Crystals with the fluorite structure: computed Drude plasma energy and Fermi velocity

We calculated the Drude plasma energy and Fermi velocity of 16 crystals with the fluorite structure. The method was PBEsol, and the program was the unnamed code. The results are in the table.

| crystal | Drude plasma energy (eV) | mean Fermi velocity (×10⁵ m/s) |
|---|---|---|
| TiH2 | 2.962 | 2.0 |
| HfCl2 | 3.059 | 2.1 |
| ScH2 | 4.792 | 5.7 |
| VH2 | 5.177 | 3.6 |
| LaN2 | 5.470 | 3.1 |
| NiSi2 | 5.504 | 6.6 |
| IrSn2 | 5.976 | 7.4 |
| CaSi2 | 6.053 | 6.1 |
| CoSi2 | 6.470 | 7.6 |
| CoW2 | 6.727 | 3.7 |
| LuN2 | 7.130 | 3.6 |
| MoH2 | 7.449 | 5.8 |
| AuSn2 | 7.753 | 9.6 |
| ZnIn2 | 8.633 | 13.4 |
| LiGa2 | 9.363 | 12.0 |
| SiGe2 | 10.337 | 11.9 |

ZnIn2 had the highest Fermi velocity in the table, 13.4 ×10⁵ m/s. TiH2 had the lowest, 2.0 ×10⁵ m/s. We saw a tendency in the table. Where the Drude plasma energy was higher, the Fermi velocity was mostly higher too. An exception appeared with LuN2. Its Drude plasma energy of 7.130 eV exceeded the 5.504 eV of NiSi2. Its Fermi velocity of 3.6 ×10⁵ m/s was nonetheless lower than that of NiSi2, which was 6.6 ×10⁵ m/s.